Listed here are 10 crystals of space group Cmc2_1 together with their Debye temperature, formation energy and shear modulus, each value having been calculated at the PET-MAD-S 1.6 level in UPET 0.3.1.

| crystal | elastic Debye temperature (K) | formation energy (eV/atom) | shear modulus (GPa) |
|---|---|---|---|
| CsKSe3 | 154.00 | −0.987 | 9 |
| Ag2SnTe2Se | 139.45 | −0.194 | 10 |
| In2BN3 | 556.99 | −0.296 | 98 |
| K2SeS2 | 230.15 | −0.992 | 12 |
| WAs2 | 398.61 | −0.029 | 105 |
| Si3Ge2C | 562.07 | 0.102 | 76 |
| Ba2YScSe5 | 230.13 | −2.250 | 23 |
| SrZnF4 | 345.22 | −3.431 | 28 |
| Li2S3 | 350.26 | −0.840 | 15 |
| BaSrSi2N4 | 351.65 | −1.401 | 32 |

As a rule, those crystals whose Debye temperature is higher also have a shear modulus that is higher. An exception is Si3Ge2C compared with WAs2. Its Debye temperature is higher: 562.07 K versus 398.61 K. Its shear modulus is lower: 76 GPa versus 105 GPa. Averaged over the 4 crystals that contain selenium, the Debye temperature is 188.43 K. For the remaining crystals the average is 427.47 K. The calculations say nothing about whether all of these crystals can be prepared, and some of them have so far existed only on paper.